Calculated maximum gap near the Fermi level, outward shift of the neighbours and maximum shift of a host atom of point defects in crystals that contain gallium

The table below lists the maximum gap near the Fermi level, outward shift of the neighbours and maximum shift of a host atom of 11 point defects in crystals that contain gallium, calculated with PBE in VASP 6.6.1.

```
crystal     crystal structure                                                      defect  max. gap near the Fermi level (eV)  mean outward shift of neighbours (Å)  max. shift of a host atom (Å)
Ga2SiO5                  Pnma                  Ga vacancy (6-fold site), cell of 31 atoms                               2.836                                 0.203                          0.361
Ga2AsP                    R3m  As-on-Ga antisite (next to 3 As and 1 P), cell of 28 atoms                               0.281                                 0.134                          0.229
Sc2AlGaN4                 R3m                         Sc-on-Ga antisite, cell of 32 atoms                               0.661                                 0.043                          0.060
Ga2InN3                  P3m1                   N vacancy (site 2 of 6), cell of 35 atoms                               0.682                                −0.003                          0.106
AlGa3In2N6               P3m1                   N vacancy (site 2 of 6), cell of 35 atoms                               0.724                                −0.014                          0.301
Al2GaN3                    Cm                   N vacancy (site 3 of 6), cell of 23 atoms                               1.978                                −0.061                          0.126
Al3GaIn2N6               P3m1                   N vacancy (site 6 of 6), cell of 35 atoms                               0.923                                −0.081                          0.167
ScGa3O6                 P-3m1         O vacancy (next to 1 Ga and 3 Sc), cell of 29 atoms                               1.128                                −0.112                          0.839
Ga5As3P2                I-4m2                  As vacancy (site 1 of 2), cell of 29 atoms                               0.666                                −0.119                          0.685
GaAlP2                    R3m         P vacancy (next to 1 Al and 3 Ga), cell of 27 atoms                               1.175                                −0.181                          0.191
AlGa2P3                  P3m1                   P vacancy (site 4 of 6), cell of 35 atoms                               0.640                                −0.191                          0.196
```

For the crystals listed, the maximum shift of a host atom and the maximum gap near the Fermi level appear to be unrelated in any clear way. At 2.836 eV, the maximum gap near the Fermi level of the Ga vacancy in Ga2SiO5 is the largest listed here. The smallest value, 0.281 eV, is that of the As-on-Ga antisite in Ga2AsP.